## Crystals that contain molybdenum: mean nearest-neighbour distance and density of states near the Fermi level

I ran revTPSS calculations in VASP for 9 crystals that contain molybdenum, and the table collects their mean nearest-neighbour distance and density of states near the Fermi level. The mean atomic mass column comes from the chemical formula alone.

| crystal | mean atomic mass (u) | mean nearest-neighbour distance (Å) | DOS within 0.2 eV of the Fermi level (states/eV per atom) |
|---|---|---|---|
| Ti2MoSi4Ge2 (C222) | 49.92 | 2.534 | 0.29 |
| MoB (Cmcm) | 53.38 | 2.080 | 0.45 |
| WMo2C3 (P-6m2) | 68.63 | 2.191 | 0.19 |
| W2MoSi3Ge3 (I4mm) | 85.09 | 2.611 | 0.15 |
| TaWMoP3 (P3m1) | 92.28 | 2.460 | 0.42 |
| NbMo2 (I4/mmm) | 94.94 | 2.744 | 0.47 |
| RuMo (CsCl type) | 98.51 | 2.677 | 1.78 |
| HfMoSi (Ima2) | 100.84 | 2.596 | 0.54 |
| TaW4Mo3 (Cmmm) | 150.52 | 2.715 | 0.45 |

Crystals with a larger mean nearest-neighbour distance mostly have a higher mean atomic mass as well, though not in every case. One case against the trend: for Ti2MoSi4Ge2 the mean nearest-neighbour distance is 2.534 Å and the mean atomic mass is 49.92 u, for WMo2C3 the mean nearest-neighbour distance is 2.191 Å and the mean atomic mass is 68.63 u. The larger mean nearest-neighbour distance here comes with the lower mean atomic mass. The largest mean nearest-neighbour distance in the table belongs to NbMo2 (2.744 Å), the smallest to MoB (2.080 Å).